### Films with (100) faces: band gap and electron affinity

The table lists band gap and electron affinity for 8 films with (100) faces. I calculated all values with LDA in CP2K. I relaxed all crystal structures with HSE06 before these calculations.

```
crystal          crystal structure    film  band gap (eV)  electron affinity (eV)
Ag2SnSeS2(100)              Cmc2_1  12.2 Å           0.80                    4.72
Pb3O4(100)                    Pbam   6.8 Å           1.79                    4.88
Zn4CdTeSe4(100)               Imm2   8.2 Å           1.44                    4.07
ZnAlNO(100)                 Pca2_1  13.7 Å           1.71                    4.07
Cd3Hg2SeS4(100)              I-4m2   4.2 Å           1.49                    4.20
AlAgHg2S4(100)               I-42m  14.4 Å           0.86                    5.41
GeSn4Te5(100)                   I4   4.9 Å           0.57                    4.08
Zn2GaNO2(100)               Cmc2_1   9.6 Å           1.45                    4.50
```

- The band gap and the electron affinity show no clear connection here.
- The band gap ranges from 0.57 eV for GeSn4Te5(100) to 1.79 eV for Pb3O4(100).
- I split the table: 3 crystals contain oxygen, with a mean band gap of 1.65 eV. The rest have a mean of 1.03 eV.